For 17 crystals that contain cobalt, the Young's modulus and Debye temperature were calculated with MACE-MPA-0 in MACE 0.3.16. The values are collected in the following table.

```
crystal              Young's modulus (GPa)  elastic Debye temperature (K)
CrCo2NiB4 (Pm)                      315.56                         688.92
Al2CoRu (P4mm)                      286.85                         574.51
Mg3CoO4 (Pm)                        127.94                         550.59
CrFe2Co2Ni7 (P-4m2)                 275.07                         526.06
ZrTiV2Co4Si4 (Pm)                   222.82                         522.85
Fe2Co2Ni7Cu (P-4m2)                 247.88                         493.73
Co2RhW (P4/mmm)                     401.73                         492.30
FeCoNi2 (Pmma)                      239.71                         487.75
Co7Si4 (P-6m2)                      198.19                         483.96
ZrCoO3 (R-3)                        154.19                         473.82
V13Co3 (P4/mmm)                     171.38                         435.96
CoNi2Pd (P3m1)                      213.93                         420.98
TiTa3Co8 (P-4m2)                    202.39                         365.00
NbAlCoPt (Pmmm)                     185.45                         347.81
Co2NiRuSi4 (R-3m)                   100.49                         333.87
Co3Ni4Sn4 (P3m1)                     98.06                         270.33
CoPd3Si8 (Pmmm)                      38.06                         212.11
```

With 688.92 K, the Debye temperature of CrCo2NiB4 is the highest in the table. That of CoPd3Si8, 212.11 K, is the lowest. The table shows a tendency for the Young's modulus to be higher in crystals whose Debye temperature is higher.

The comparison of Mg3CoO4 with CoNi2Pd departs from the trend: the Debye temperature is 550.59 K for Mg3CoO4 and 420.98 K for CoNi2Pd, but the Young's modulus is 127.94 GPa and 213.93 GPa, so Mg3CoO4 has the lower value. Co2RhW and FeCoNi2 have nearly the same Debye temperature, 492.30 K and 487.75 K, but clearly different values of Young's modulus, 401.73 GPa and 239.71 GPa.